Volume per atom and density across crystals of two elements

I ran PBEsol calculations in the unnamed code for 11 crystals of two elements, and the table collects their volume per atom and density. The mean atomic mass column comes from the chemical formula alone.

```
crystal,structure,mean atomic mass (u),volume per atom (Å³),density (g/cm³)
Ta4N3,I4/mmm,109.4,11.6,15.68
In3Ru,P4_2/mnm,111.4,22.1,8.39
Ga3Sb,I4/mmm,82.7,20.6,6.67
SiGe5,I-4m2,65.2,22.3,4.86
TiS,P-6m2,40.0,14.3,4.64
Si3Ge5,P1,55.9,21.6,4.30
MnF2,CdI2 type,31.0,12.9,3.98
InP,Pm-3n,72.9,31.6,3.83
TiS2,Fd-3m,37.3,18.6,3.34
TiSi,zinc blende,38.0,23.4,2.70
BeS,P6_422,20.5,13.1,2.60
```

Density ranges from 2.60 g/cm³ for BeS up to 15.68 g/cm³ for Ta4N3. As a rule, the higher the mean atomic mass, the higher the density, although the trend is not strict. One exception is InP: its mean atomic mass is higher than that of TiS (72.9 u against 40.0 u), yet its density is lower (3.83 g/cm³ against 4.64 g/cm³). Although the atoms of InP are heavier than those of TiS, InP has the lower density, because its volume per atom is larger (31.6 Å³ against 14.3 Å³). Since density is mean atomic mass divided by volume per atom, this fully accounts for it. A further case is TiSi compared with MnF2. Its mean atomic mass is higher (38.0 u versus 31.0 u), and still the density comes out lower for TiSi, at 2.70 g/cm³ against 3.98 g/cm³ for MnF2. Volume per atom: 23.4 Å³ for TiSi, 12.9 Å³ for MnF2. This is why TiSi ends up less dense despite its heavier atoms. Density is mass per atom divided by volume per atom, and the volume ratio wins. For Ta4N3 the mean atomic mass is 109.4 u and for In3Ru it is 111.4 u, nearly the same, while the density is 15.68 g/cm³ for Ta4N3 and 8.39 g/cm³ for In3Ru.